The rows hold 9 crystals that contain silicon. Their minimum direct gaps are calculated values, obtained with HSE06 in VASP. PBEsol was used for the relaxation that preceded these calculations. The mean atomic mass was not computed. It is read off the chemical formula.

| crystal | structure | minimum direct gap (eV) | mean atomic mass (u) |
|---|---|---|---|
| Li2SiN2 | I4/mmm | 2.78 | 14.00 |
| Si5CN8 | F-43m | 3.35 | 18.89 |
| Al2SiO5 | Pnma | 7.23 | 20.26 |
| TiSi5C6 | P3m1 | 2.00 | 21.70 |
| TiSi2C3 | I-4m2 | 1.70 | 23.34 |
| ScInSiSnO7 | P1 | 4.66 | 38.05 |
| SiGe | P6_3mc | 1.01 | 50.36 |
| SiSnC | P3m1 | 0.45 | 52.94 |
| WSi2 | P6_422 | 1.19 | 80.00 |

The minimum direct gap ranges from 0.45 eV for SiSnC to 7.23 eV for Al2SiO5. Where the mean atomic mass is higher, the minimum direct gap is mostly smaller. One exception is Al2SiO5. Its mean atomic mass is higher than that of Li2SiN2, 20.26 u against 14.00 u. Yet its minimum direct gap is larger, 7.23 eV against 2.78 eV. ScInSiSnO7 and TiSi5C6 likewise go against the tendency. With 38.05 u, ScInSiSnO7 has the higher mean atomic mass of the two. TiSi5C6 has 21.70 u. Yet the minimum direct gap of ScInSiSnO7, 4.66 eV, is larger than that of TiSi5C6, 2.00 eV.